Films that contain magnesium: surface energy, electron affinity and band gap

Calculated surface energy, electron affinity and band gap of 13 films that contain magnesium are given below. Method: r2SCAN. Program: VASP.

```
crystal          crystal structure    film  surface energy (J/m²)  electron affinity (eV)  band gap (eV)
NaMgF3(001)                   Pnma   5.3 Å                  0.758                     1.6          6.553
MgO(001)                 rock salt  12.6 Å                  1.104                     1.1          4.325
MgTe(11-20)               wurtzite   9.1 Å                  0.351                     2.8          3.347
MgSiN2(010)                 Pna2_1   6.5 Å                  2.167                     2.4          3.191
MgCdS2(11-20)                 P3m1  10.2 Å                  0.527                     3.6          2.867
MgZn2Se3(11-20)               P3m1   6.1 Å                  0.480                     3.3          2.705
MgS2(11-20)                   R-3m   4.0 Å                  0.530                     3.8          2.101
MgZn4Te5(11-20)                R3m   6.5 Å                  0.344                     3.5          2.051
MgZnO2(11-20)                P-6m2   7.0 Å                  1.260                     3.1          1.806
MgZn4O5(110)                I4/mmm   6.4 Å                  0.880                     3.4          1.639
Mg2ZnHgO4(010)                Amm2  12.0 Å                  0.809                     4.8          0.839
Mg4ZnO5(100)                  C2/m  17.2 Å                  3.346                     3.8          0.608
MgPbSe2(11-20)                R-3m   6.1 Å                  0.630                     4.0          0.503
```

Electron affinity: maximum 4.8 eV (Mg2ZnHgO4(010)), minimum 1.1 eV (MgO(001)). In most cases, the larger the band gap, the smaller the electron affinity. The tendency does not hold for MgCdS2(11-20) and MgZnO2(11-20). Although the band gap of MgCdS2(11-20) (2.867 eV) is larger than that of MgZnO2(11-20) (1.806 eV), its electron affinity (3.6 eV) is larger than that of MgZnO2(11-20) (3.1 eV). Compared with MgZn4O5(110), MgS2(11-20) too has the larger band gap (2.101 eV against 1.639 eV) but an electron affinity that is larger (3.8 eV against 3.4 eV). The mean electron affinity is 3.6 eV among the 6 crystals that contain zinc and 2.8 eV among the others.